# Computed values of band gaps for crystals of space group P3m1 that contain carbon

Calculations with LAK in VASP give the band gaps listed below for 10 crystals of space group P3m1 that contain carbon. The geometries used here come from a relaxation carried out beforehand with PBE. Unlike the other columns, the mean atomic mass is not calculated but taken from the formula.

```
crystal      mean atomic mass (u)  band gap (eV)
Si5GeC6                     23.76           2.55
GeSnC2                      53.84           1.97
TiSiC2                      24.99           1.59
Si5SnC6                     27.60           1.51
Si5PbC6                     34.97           0.76
SiSn2C                      69.38           0.00
Zr2Mo3Sn2C3                 74.38           0.00
TiRu3CN3                    50.64           0.00
SiSnPbC                     91.50           0.00
HfV2SiC2                    55.41           0.00
```

For Si5GeC6 2.55 eV, Si5SnC6 1.51 eV, Si5PbC6 0.76 eV, where one element is replaced by the next one down its group, the band gap decreases at each step. As a general tendency, the band gap is smaller where the mean atomic mass is higher. The tendency does not hold for every pair. For GeSnC2, the mean atomic mass is higher than for Si5SnC6 (53.84 u and 27.60 u), but the band gap is larger (1.97 eV and 1.51 eV).